Volume per atom, density, lattice parameter c and formation energy in crystals of the NiAs type

This table gives calculated volume per atom, density, lattice parameter c and formation energy of 12 crystals of the NiAs type. The calculations were done with PBE in GPAW.

| crystal | volume per atom (Å³) | density (g/cm³) | c (Å) | formation energy (eV/atom) |
|---|---|---|---|---|
| NiSi | 12.9 | 5.6 | 4.8095 | -0.403 |
| SnP | 22.2 | 5.6 | 6.8599 | 0.034 |
| BAs | 12.6 | 5.7 | 5.4350 | 0.975 |
| GaSn | 24.9 | 6.3 | 6.0349 | 0.060 |
| GeSn | 25.0 | 6.4 | 6.8947 | 0.198 |
| CdAs | 23.2 | 6.7 | 6.0512 | 0.155 |
| MnSb | 20.2 | 7.3 | 5.5933 | -0.016 |
| NiAs | 14.5 | 7.6 | 5.0469 | -0.275 |
| CuSn | 19.4 | 7.8 | 5.0812 | -0.030 |
| NiSb | 17.5 | 8.5 | 5.1553 | -0.268 |
| GaBi | 27.0 | 8.6 | 7.6047 | 0.103 |
| NiBi | 19.8 | 11.2 | 5.2524 | -0.028 |

Most crystals with a larger volume per atom also have a larger lattice parameter c, with some exceptions. Compare CuSn and BAs. With 19.4 Å³, the volume per atom of CuSn is larger than the 12.6 Å³ of BAs, yet its lattice parameter c, 5.0812 Å, is smaller than 5.4350 Å.